# Crystals that contain sulfur and their mean nearest-neighbour distance and formation energy

The mean nearest-neighbour distance and formation energy of 12 crystals that contain sulfur follow. They were calculated with VASP 6.6.1, using r2SCAN+D3(BJ).

```
crystal	mean nearest-neighbour distance (Å)	formation energy (eV/atom)
Nb4Te5S3 (Pm)	2.60	-0.7658
Nb2TeSe2S (P3m1)	2.59	-0.9209
ZrW3Te4S4 (P3m1)	2.56	-0.6237
Nb4TeSe4S3 (P3m1)	2.56	-1.0120
MoTeS (R3m)	2.52	-0.6256
NbS2 (Pa-3)	2.48	-0.8705
TiS2 (P6_3/mmc)	2.43	-1.4074
GaInS2 (P-6m2)	2.43	-0.7573
TiMoS4 (P-6m2)	2.41	-1.2158
NbReW2S8 (Pmm2)	2.40	-0.9267
Hg4SeS3 (Pm)	2.39	-0.2304
Ag2Bi2SO3 (Imm2)	2.26	-0.6398
```

There is no clear link between the formation energy and the mean nearest-neighbour distance in these data. Of all entries, Nb4Te5S3 has the largest mean nearest-neighbour distance: 2.60 Å. At the other end is Ag2Bi2SO3, with 2.26 Å.